**Band gaps, crystals that contain selenium**

Band gaps were calculated for 6 crystals that contain selenium with PBEsol in GPAW 26.7.0 and are collected below. Relaxation was done separately, with r2SCAN. Mean atomic mass: taken from the formula, not computed.

| crystal | structure | band gap (eV) | mean atomic mass (u) |
|---|---|---|---|
| ZnCd5Se6 | C2/m | 0.00 | 92 |
| Lu2GaInSe6 | P-3m1 | 0.00 | 101 |
| HfSiSe | P4/nmm | 0.00 | 95 |
| MnBeSe2 | P-4m2 | 0.40 | 55 |
| Al4Cu2AsPSe4 | C222 | 0.72 | 55 |
| Li2YSbTeSe3 | Pm | 0.99 | 74 |

In most rows a larger band gap goes with a lower mean atomic mass. Li2YSbTeSe3 vs MnBeSe2: the band gap of Li2YSbTeSe3 is larger (0.99 eV vs 0.40 eV), its mean atomic mass higher (74 u vs 55 u). Contrary to the trend.